### Crystals that contain antimony: densities of states near the Fermi level

We calculated the densities of states near the Fermi level of 11 crystals that contain antimony with WC, using GPAW, and collect the values below. All crystals entered the calculations in structures previously relaxed with r2SCAN. Unlike the other columns, the mean atomic mass comes from the formula and not from the calculations.

\begin{tabular}{lrr}
\hline
crystal & DOS within 0.2 eV of the Fermi level (states/eV per atom) & mean atomic mass (u) \\
\hline
CaZn2Sb2 (P-3m1) & 0.0 & 83 \\
GaBSbAs (Pmm2) & 0.0 & 69 \\
MgCuSb (P6\_3/mmc) & 0.2 & 70 \\
BaSb2 (P2\_1/m) & 0.2 & 127 \\
WMoSbP3 (Cm) & 0.2 & 82 \\
Ba2VSbN4 (P4mm) & 0.3 & 63 \\
BaZrNi2Sb2 (R3m) & 0.4 & 98 \\
Ni3AgSn2Sb (Cm) & 0.5 & 92 \\
Bi2SbSe3 (P-3m1) & 0.6 & 129 \\
Bi2SbTe3 (P-3m1) & 0.6 & 154 \\
Ti3SbO2 (P-3m1) & 0.8 & 50 \\
\hline
\end{tabular}

Knowing the mean atomic mass of a crystal here says little about its density of states near the Fermi level. BaSb2 and Bi2SbSe3 nearly match in mean atomic mass (127 u and 129 u). In density of states near the Fermi level they are clearly apart, with 0.2 states/eV per atom for BaSb2 and 0.6 states/eV per atom for Bi2SbSe3.

A calculation of this kind does not establish that a crystal can be made. Several of the crystals listed exist only on paper.